**Effective hole mass, formation energy, mean nearest-neighbour distance and density for a set of crystals of space group Pmm2**

For 6 crystals of space group Pmm2 we tabulate the effective hole mass, formation energy, mean nearest-neighbour distance and density. These are computed results, obtained with PBEsol using GPAW.

| crystal | hole mass (mₑ) | formation energy (eV/atom) | mean nearest-neighbour distance (Å) | density (g/cm³) |
|---|---|---|---|---|
| SiSn3O8 | 1.65 | −1.9055 | 1.9233 | 6.40 |
| BaSrTiSnO6 | 1.08 | −2.7512 | 2.1139 | 6.21 |
| CaHfSnPbO6 | 0.73 | −2.3830 | 2.1174 | 7.76 |
| Sc2SnPbO6 | 0.71 | −2.0518 | 2.0591 | 5.42 |
| Mg3CdTe2SeS | 0.61 | −0.8874 | 2.5823 | 3.97 |
| Al3BAs2P2 | 0.29 | −0.2604 | 2.2831 | 3.27 |

There is a tendency, rather than a strict rule, for a higher formation energy to accompany a lower density. Compare SiSn3O8 with BaSrTiSnO6. The formation energy is −1.9055 eV/atom for SiSn3O8 and −2.7512 eV/atom for BaSrTiSnO6, so SiSn3O8 has the higher formation energy, but its density is higher: 6.40 g/cm³ against 6.21 g/cm³. The highest formation energy in the table belongs to Al3BAs2P2, at −0.2604 eV/atom, and the lowest to BaSrTiSnO6, at −2.7512 eV/atom.